**Table of band gaps for crystals that contain sulfur**

Calculations with MVS in VASP gave the band gaps listed here for 10 crystals that contain sulfur. Before these calculations, the crystal structures were relaxed with r2SCAN. The mean atomic mass came from the formula, not from the calculations.

| crystal | band gap (eV) | mean atomic mass (u) |
|---|---|---|
| HfTi7S8 (P-6m2) | 0.00 | 48 |
| AlGaCu2S4 (I-42m) | 1.76 | 44 |
| Hg3Se2S (P3m1) | 0.47 | 132 |
| MgHg2S3 (Imm2) | 1.72 | 87 |
| MgCdS2 (I-42d) | 3.25 | 50 |
| Ti7NbS8 (P-6m2) | 0.00 | 43 |
| ZnS (P6_3mc) | 3.40 | 49 |
| NbS (NiAs type) | 0.00 | 62 |
| AlAgS2 (P3m1) | 2.74 | 50 |
| GaAg2BiS4 (I-42m) | 1.05 | 78 |

The band gap and the mean atomic mass did not appear to be related in any clear way here.